Drude plasma energy and volume per atom in a set of crystals of the CsCl type

The table lists the Drude plasma energy and volume per atom of 15 crystals of the CsCl type, calculated with AM05 in VASP. The column for mean atomic mass follows from the formula of each crystal and does not depend on the calculations.

| crystal | mean atomic mass (u) | Drude plasma energy (eV) | volume per atom (Å³) |
|---|---|---|---|
| CaLi | 23.51 | 5.376 | 31.2 |
| YMg | 56.61 | 3.847 | 26.8 |
| YAu | 142.94 | 5.364 | 22.4 |
| YZn | 77.14 | 4.173 | 22.0 |
| YCu | 76.23 | 5.174 | 20.2 |
| NbMo | 94.43 | 8.515 | 16.2 |
| TiAl | 37.42 | 4.308 | 15.7 |
| TiOs | 119.05 | 4.650 | 14.3 |
| AlIr | 109.60 | 4.344 | 13.3 |
| AlRh | 64.95 | 4.918 | 13.1 |
| AlCu | 45.26 | 7.479 | 12.9 |
| OsSi | 109.16 | 6.084 | 12.6 |
| CoGe | 65.78 | 5.953 | 11.9 |
| GaCo | 64.33 | 4.288 | 11.4 |
| AlCo | 42.96 | 4.061 | 11.2 |

Among these crystals, the Drude plasma energy is highest for NbMo (8.515 eV) and lowest for YMg (3.847 eV). Comparing the Drude plasma energy with the mean atomic mass across the table reveals no clear pattern.